# Volume per atom, formation energy and density for crystals of three elements: calculated values

For 10 crystals of three elements, we calculated volume per atom, formation energy and density with LDA as implemented in the unnamed code, and the results are collected below.

```
crystal   structure  volume per atom (Å³)  formation energy (eV/atom)  density (g/cm³)
MnMoN2     P6_3/mmc                  8.80                       -0.71            8.440
Nb4CN3         P3m1                 10.65                       -1.16            8.293
Ti2Cu3Mo       P3m1                 13.26                        0.15            7.980
LiTaO3         R-3c                 10.29                       -3.01            7.614
Zr6C5N         C2/m                 12.36                       -1.16            6.959
Ga2BSb3          Cc                 23.72                        0.10            6.014
SiSn2C          R3m                 20.55                        0.57            5.607
LaScO3         C2/m                 13.85                       -3.73            5.561
In3AsP2        P3m1                 25.57                       -0.20            5.210
MnZnS2       P4/mmm                 14.87                       -0.50            5.149
```

On the whole, a crystal with a larger volume per atom usually has a lower density. The tendency does not hold for Ga2BSb3 compared with LaScO3. Although the volume per atom of Ga2BSb3 is larger, at 23.72 Å³ against 13.85 Å³, its density of 6.014 g/cm³ is higher than the 5.561 g/cm³ of LaScO3. Although the atoms of Ga2BSb3 take up more room than those of LaScO3, Ga2BSb3 is the denser of the two. This comes down to mean atomic mass: 86 u for Ga2BSb3 against 46 u for LaScO3.